In this example, LAMMPS and EAM were used to calculate the minimum optical phonon frequency and Young's modulus for 12 crystals of space group Pmm2, and the results are collected in the table below.

| crystal | min. optical phonon at Γ (cm⁻¹) | Young's modulus (GPa) |
|---|---|---|
| AgPtMo2 | 53 | 89 |
| Fe2Ni3PdPt2 | 93 | 146 |
| Fe3Pd5 | 82 | 147 |
| Ag7Au | 47 | 86 |
| FeNi6Pt | 96 | 174 |
| CoAg3 | 80 | 108 |
| Fe4Co3Ni | 75 | 108 |
| FeCo2Pt | 97 | 125 |
| FeCo2Ni | 116 | 151 |
| Ni6PdPt | 94 | 162 |
| FeCo2Pd | 102 | 130 |
| Ag7Pd | 50 | 89 |

Looking down the column, FeNi6Pt has the highest Young's modulus in the table (174 GPa), while Ag7Au has the lowest (86 GPa). One trend stands out: when the Young's modulus is higher, the minimum optical phonon frequency is in most cases higher too. Looking closely, Fe3Pd5 and FeCo2Pt do not fit the pattern. The Young's modulus is 147 GPa for Fe3Pd5 and 125 GPa for FeCo2Pt, while the minimum optical phonon frequency is 82 cm⁻¹ for Fe3Pd5 and 97 cm⁻¹ for FeCo2Pt, so the minimum optical phonon frequency of Fe3Pd5 is lower. Here is a series in which only one element moves down its group: FeCo2Ni 151 GPa, FeCo2Pd 130 GPa, FeCo2Pt 125 GPa. The Young's modulus drops with each step. If we average separately, the 4 crystals that contain silver reach a mean Young's modulus of 93 GPa, and the rest reach 143 GPa.